Crystals that contain iron: Fermi velocity, degree of spin polarisation near the Fermi level and maximum atomic spin moment

Below are revPBE results for 9 crystals that contain iron. The calculations were run in GPAW 26.7.0 and give the Fermi velocity, degree of spin polarisation near the Fermi level and maximum atomic spin moment of each crystal. The geometries used here come from an earlier relaxation with PBE.

```
crystal   structure  mean Fermi velocity (×10⁵ m/s)  degree of spin polarisation (%)  max. spin moment of an atom (μB)
GaFe2Co      P4/mmm                            2.36                            75.04                               2.5
Fe2Ni        I4/mmm                            3.63                            39.99                               2.6
ZnFe2Co      P4/mmm                            3.52                            59.02                               2.6
FeNi         P4/mmm                            4.61                            45.61                               2.7
Fe2CoPd       P-6m2                            2.36                            74.47                               2.7
Fe3Pt    Cu3Au type                            3.10                            62.95                               2.7
FeCo2Pd        P4mm                            3.40                            62.04                               2.8
FeCoPt2       F-43m                            2.76                            51.24                               3.0
MnFeNi2      P4/mmm                            3.46                            37.54                               3.3
```

ZnFe2Co and MnFeNi2 are almost equal in Fermi velocity. They are far apart in degree of spin polarisation near the Fermi level: 59.02 % against 37.54 %. Their values of Fermi velocity are 3.52 ×10⁵ m/s and 3.46 ×10⁵ m/s. There is an inverse tendency between Fermi velocity and degree of spin polarisation near the Fermi level. Crystals with a higher Fermi velocity mostly show a lower degree of spin polarisation near the Fermi level. Compare FeNi with MnFeNi2. The Fermi velocity is 4.61 ×10⁵ m/s for FeNi and 3.46 ×10⁵ m/s for MnFeNi2. The degree of spin polarisation near the Fermi level, however, is 45.61 % for FeNi and 37.54 % for MnFeNi2, so that of FeNi is higher. 3 crystals in the table contain nickel. Their mean Fermi velocity is 3.90 ×10⁵ m/s. The remaining crystals average 2.92 ×10⁵ m/s.